## Mean nearest-neighbour distance, bulk modulus, elastic constant C44 and minimum optical phonon frequency in crystals of space group R3m that contain nitrogen

Below are mean nearest-neighbour distance, bulk modulus, elastic constant C44 and minimum optical phonon frequency for 11 crystals of space group R3m that contain nitrogen. The values come from PET-MAD-S 1.6 calculations run in UPET 0.3.1.

```
crystal     mean nearest-neighbour distance (Å)  bulk modulus (GPa)  C44 (GPa)  min. optical phonon at Γ (cm⁻¹)
GaAlN2                                   1.9041              196.16        104                           186.65
TiMoCN                                   2.1193              276.80        167                           155.95
Si4GePbN8                                1.8815              235.10        172                           139.11
GaBAsN                                   1.7944              142.03         71                           131.94
Sc2AlGaN4                                2.1389              228.81        127                           115.59
ZrTi2Nb2N5                               2.1767              239.66        173                           103.99
ZrGe2N4                                  1.9694              199.01         89                            95.97
TiNb4C2N3                                2.1858              246.56        151                            87.55
Zr2TaNb2N5                               2.2163              231.78        157                            83.06
Ga5As2P2N                                2.2618               82.62         45                            52.97
In5As2P2N                                2.4594               67.39         26                            34.18
```

The table shows a tendency: a higher bulk modulus goes mostly with a higher elastic constant C44. The tendency does not always hold. For TiMoCN, the bulk modulus is higher than for ZrTi2Nb2N5 (276.80 GPa against 239.66 GPa), and still its elastic constant C44 is lower (167 GPa against 173 GPa). Averaged over the 3 crystals that contain arsenic, the bulk modulus comes to 97.35 GPa. Over the others it comes to 231.74 GPa. Whether every one of these crystals can be made is not shown by such calculations. Some are known only on paper.